For 8 crystals of space group I-4m2, density, mean nearest-neighbour distance and formation energy were computed with PET-MAD-S 1.6, using UPET, and are collected below. The mean atomic mass is not a calculated result but follows directly from the formula.

| crystal | density (g/cm³) | mean nearest-neighbour distance (Å) | formation energy (eV/atom) | mean atomic mass (u) |
|---|---|---|---|---|
| Zn4CdS5 | 4.300 | 2.36 | -0.98 | 53 |
| Al5GaIn2As8 | 4.435 | 2.49 | -0.52 | 65 |
| In2BAsP2 | 4.958 | 2.34 | -0.03 | 63 |
| SiPb | 7.974 | 2.89 | 0.61 | 118 |
| GePb | 8.940 | 2.96 | 0.34 | 140 |
| SnPb | 8.944 | 3.15 | 0.13 | 163 |
| ZrHfNb2N4 | 9.348 | 2.24 | -1.54 | 64 |
| ZrTiW2N4 | 11.205 | 2.14 | -0.83 | 70 |

SiPb has the highest formation energy of the set, 0.61 eV/atom, while the lowest formation energy is that of ZrHfNb2N4, -1.54 eV/atom. Sorting by formation energy roughly sorts by mean nearest-neighbour distance as well, with a higher formation energy usually meaning a larger mean nearest-neighbour distance. An exception is SiPb against SnPb. Its formation energy is higher (0.61 eV/atom against 0.13 eV/atom), yet its mean nearest-neighbour distance is smaller (2.89 Å against 3.15 Å). Averaged over the 3 crystals that contain lead, the formation energy is 0.36 eV/atom. The remaining crystals average -0.78 eV/atom.